**Volume per atom and maximum zone-centre phonon frequency without LO shift of crystals of space group P4_2/mnm that contain oxygen**

The volume per atom and maximum zone-centre phonon frequency without LO shift shown for these 9 crystals of space group P4_2/mnm that contain oxygen come from MACE-MPA-0 calculations run in MACE.

```
crystal,volume per atom (Å³),"max. phonon at Γ, no LO shift (cm⁻¹)"
Cs3PtO2,29.180,515.74
NbO2,12.227,534.02
CdBi2O6,14.681,598.56
CaBi2O6,14.879,611.93
Ni2TeO6,10.802,638.69
K2Zn6O7,13.788,667.56
CoP2O6,8.629,852.11
Ta2ZnO6,11.888,853.73
MgP2O6,8.221,969.02
```

In most cases, a crystal with a higher maximum zone-centre phonon frequency without LO shift has a smaller volume per atom. Compared with NbO2, CaBi2O6 has the higher maximum zone-centre phonon frequency without LO shift (611.93 cm⁻¹ against 534.02 cm⁻¹) and still the larger volume per atom (14.879 Å³ against 12.227 Å³). The largest volume per atom is found for Cs3PtO2 and the smallest for MgP2O6, with 29.180 Å³ and 8.221 Å³.